Mean nearest-neighbour distance and density in crystals that contain copper

Listed here are 8 crystals that contain copper with their mean nearest-neighbour distance and density, as calculated with PET-MAD-S 1.6+D3(BJ) in UPET 0.3.1. The mean atomic mass in the table is not a result of the calculations. It follows directly from the formula.

| crystal | mean nearest-neighbour distance (Å) | density (g/cm³) | mean atomic mass (u) |
|---|---|---|---|
| ScCuS2 (I-42d) | 2.3377 | 3.500 | 43 |
| CuBiS2 (I-42d) | 2.3978 | 5.914 | 84 |
| Cu2ZnSnS4 (I-4) | 2.3097 | 4.670 | 55 |
| CuI (P3m1) | 2.5769 | 6.098 | 95 |
| YCuTe2 (P3m1) | 2.6916 | 6.145 | 102 |
| CuAgI2 (P-4m2) | 2.6504 | 5.833 | 106 |
| Al4Cu4Te3SeS4 (P1) | 2.3557 | 4.599 | 60 |
| Ga2CuAgSe4 (I-4) | 2.4384 | 5.673 | 78 |

No crystal here exceeds the density of YCuTe2, which is 6.145 g/cm³, and none falls below that of ScCuS2, which is 3.500 g/cm³. A higher density mostly goes with a higher mean atomic mass in this table. The tendency does not hold for CuI and CuAgI2: with 6.098 g/cm³ the density of CuI is higher than the 5.833 g/cm³ of CuAgI2, while the mean atomic mass of CuI, 95 u, is lower than that of CuAgI2, 106 u. Density is mean atomic mass over volume per atom. The volume per atom of CuAgI2 is 30.3 Å³, that of CuI is 25.9 Å³, and this difference more than makes up for the heavier atoms of CuAgI2.